Elastic constant C12 and volume per atom in crystals that contain magnesium, calculated values

Calculated data: elastic constant C12 and volume per atom of 11 crystals that contain magnesium. Method: PBE. Program: GPAW.

```
crystal       structure  C12 (GPa)  volume per atom (Å³)
MgZnAl4O8         F-43m        145                  9.80
MgTiO3              R3c        118                 10.51
MgSi3             P-6m2         50                 16.59
LiMg2Pt         Heusler         59                 16.63
CaMgTi2P4        P4/mmm         34                 18.05
LiMg2Ag         Heusler         38                 18.62
Mg2Pt      antifluorite         49                 20.64
Mg2Ge      antifluorite         22                 22.06
Mg3Bi        Cu3Au type         34                 24.49
Y2MgSe4          spinel         43                 28.40
MgHgTeSe            R3m         29                 32.29
```

Volume per atom ranges from 9.80 Å³ for MgZnAl4O8 to 32.29 Å³ for MgHgTeSe. A larger volume per atom mostly goes with a lower elastic constant C12 in this table. An example that breaks the trend is Y2MgSe4, whose volume per atom of 28.40 Å³ is larger than the 18.05 Å³ of CaMgTi2P4, but whose elastic constant C12 of 43 GPa is higher than the 34 GPa of CaMgTi2P4. Some of these crystals exist only on paper. Calculations of this kind cannot tell which ones can be made.